### Computed density, volume per atom and formation energy: crystals that contain ruthenium

For this exercise we took 13 crystals that contain ruthenium and calculated their density, volume per atom and formation energy with r2SCAN, using VASP 6.6.1. The results are in the table. Note for beginners: the mean atomic mass was obtained from the chemical formula alone, not from the calculations.

| crystal | density (g/cm³) | volume per atom (Å³) | mean atomic mass (u) | formation energy (eV/atom) |
|---|---|---|---|---|
| Ba2HfRuO6 (Fm-3m) | 7.95 | 13.59 | 65.02 | -2.917 |
| HfVRu2O8 (P-4m2) | 6.37 | 12.16 | 46.63 | -2.043 |
| LiLaRu2O6 (P4/mmm) | 6.21 | 11.88 | 44.40 | -1.853 |
| HfTi2RuN4 (P4mm) | 8.77 | 10.21 | 53.92 | -1.371 |
| Al6NiPt2Ru3 (Cmmm) | 9.48 | 13.35 | 76.16 | -0.920 |
| ScTaRu2Si2 (Pmn2_1) | 8.81 | 15.21 | 80.70 | -0.813 |
| Zr2AlRu3 (P-3m1) | 8.87 | 15.99 | 85.44 | -0.778 |
| ScRu2 (P6_3/mmc) | 8.44 | 16.20 | 82.37 | -0.418 |
| Ti2TaRu4Mo (P4/mmm) | 10.81 | 14.92 | 97.11 | -0.406 |
| Ni2PtRu2Si10 (R3m) | 6.14 | 14.33 | 53.03 | -0.353 |
| Al4CuRu (P4/mmm) | 4.59 | 16.45 | 45.42 | -0.324 |
| Ta4RuOs3 (C2) | 18.03 | 16.07 | 174.44 | -0.246 |
| Al2Cu9Ru (P-3m1) | 8.30 | 12.11 | 60.58 | -0.015 |

Looking down the density column, we found the largest value for Ta4RuOs3 (18.03 g/cm³) and the smallest for Al4CuRu (4.59 g/cm³). Next we compared the density with the mean atomic mass. Crystals with a higher density mostly had a higher mean atomic mass as well, though not in every case. The trend did not hold for every pair. HfTi2RuN4 had the higher density (8.77 g/cm³ against 7.95 g/cm³), yet its mean atomic mass (53.92 u) was lower than that of Ba2HfRuO6 (65.02 u). We found that Ba2HfRuO6 had both the heavier atoms and the lower density. The extra room its atoms took up accounted for this: the volume per atom was 13.59 Å³, compared with 10.21 Å³ for HfTi2RuN4. Dividing mean atomic mass by volume per atom gives density, so the volume difference decided the result. Among the crystals, 3 contain tantalum. Their mean density was 12.55 g/cm³, while the others had a mean density of 7.51 g/cm³.